Using GPAW with r2SCAN, minimum optical phonon frequency, band gap and maximum zone-centre phonon frequency without LO shift were computed for 6 crystals of 5 elements, and these values make up the table below. The mean atomic mass is not a calculated result: it follows directly from the formula.

```
crystal,structure,min. optical phonon at Γ (cm⁻¹),band gap (eV),mean atomic mass (u),"max. phonon at Γ, no LO shift (cm⁻¹)"
Mg3ZnTeSe2S,Amm2,48,1.438,57,327.4
Na2CdSnSe3S,Cm,44,1.340,68,324.6
AlInCu2SeS3,P1,68,1.024,56,421.8
ZnCuAgGeS4,I-4,57,0.706,55,369.8
ZnCuAgSnS4,I-4,54,0.352,60,333.6
AlTlCu2SeS3,P1,61,0.285,67,412.1
```

Sorting the crystals by minimum optical phonon frequency gives exactly the same order as sorting them by maximum zone-centre phonon frequency without LO shift, without exception. Splitting the table helps. For the 3 crystals that contain zinc, the mean maximum zone-centre phonon frequency without LO shift is 343.6 cm⁻¹, and for the remaining ones it is 386.2 cm⁻¹.